The data cover 11 point defects in crystals that contain phosphorus. Their density of states near the Fermi level and defect formation energy were computed in VASP at the PBEsol level.

| crystal | crystal structure | defect | DOS within 0.4 eV of the Fermi level (states/eV per atom) | defect formation energy (eV) |
|---|---|---|---|---|
| GaBAsP | P3m1 | Ga interstitial, cell of 37 atoms | 0.127 | 2.0 |
| ZnGeAsP | R3m | F interstitial, cell of 29 atoms | 0.136 | -1.5 |
| BeGeAsP | R3m | Be vacancy, cell of 27 atoms | 0.200 | 2.2 |
| MgCuPI | Pmm2 | P vacancy, cell of 31 atoms | 0.250 | 0.3 |
| ZrP2 | Pnma | Zr interstitial, cell of 25 atoms | 0.354 | 8.1 |
| NiP3 | Im-3 | Ni vacancy, cell of 31 atoms | 0.368 | 2.9 |
| FeP | Pnma | C interstitial, cell of 33 atoms | 0.466 | 3.9 |
| NbPS | Immm | P vacancy, cell of 29 atoms | 0.506 | 1.7 |
| AlIn2P3 | P-3m1 | In vacancy, cell of 23 atoms | 0.521 | 2.1 |
| CaMnCoP2 | I-4m2 | Co-on-Mn antisite, cell of 25 atoms | 0.543 | -0.1 |
| Zr6P2O | C2/m | Zr vacancy (15-fold site), cell of 26 atoms | 0.642 | 3.1 |

The defect formation energy ranges from -1.5 eV for the F interstitial in ZnGeAsP to 8.1 eV for the Zr interstitial in ZrP2. The density of states near the Fermi level and the defect formation energy show no clear relation in this table. All defects are neutral. Their energies refer to atoms exchanged with the pure elements.